Computed minimum direct gap and effective electron mass, crystals of three elements

The table below lists the minimum direct gap and effective electron mass of 11 crystals of three elements, which we calculate with PBEsol in FLEUR. We take the structures from an earlier relaxation with rev-vdW-DF2. Unlike the other values, the mean atomic mass follows directly from the formula.

```
crystal          minimum direct gap (eV)  electron mass (mₑ)  mean atomic mass (u)
BaSnCl4 (R-3m)                       3.8                 0.8                  66.3
B2CS (P3m1)                          3.7                 1.0                  16.4
SnPbCl4 (C2/m)                       2.7                 0.8                  78.0
MgPbO2 (P4/nmm)                      1.7                 0.4                  65.9
SrSnO2 (P4mm)                        1.3                 0.4                  59.6
WMoSe4 (P-3m1)                       1.3                 0.6                  99.3
BaSnO2 (P4mm)                        1.2                 0.4                  72.0
Mo2TeSe3 (P3m1)                      1.1                 0.6                  92.7
Ge2SeS (P2_1/m)                      1.0                 0.2                  64.1
MgGeO2 (P4/nmm)                      0.9                 0.4                  32.2
Sn2PF (Pmn2_1)                       0.9                 0.2                  71.8
```

Most crystals that have a larger minimum direct gap also show a larger effective electron mass. The tendency does not hold for MgPbO2 and Mo2TeSe3. With 1.7 eV against 1.1 eV, MgPbO2 has the larger minimum direct gap, yet its effective electron mass (0.4 mₑ) is smaller than that of Mo2TeSe3 (0.6 mₑ).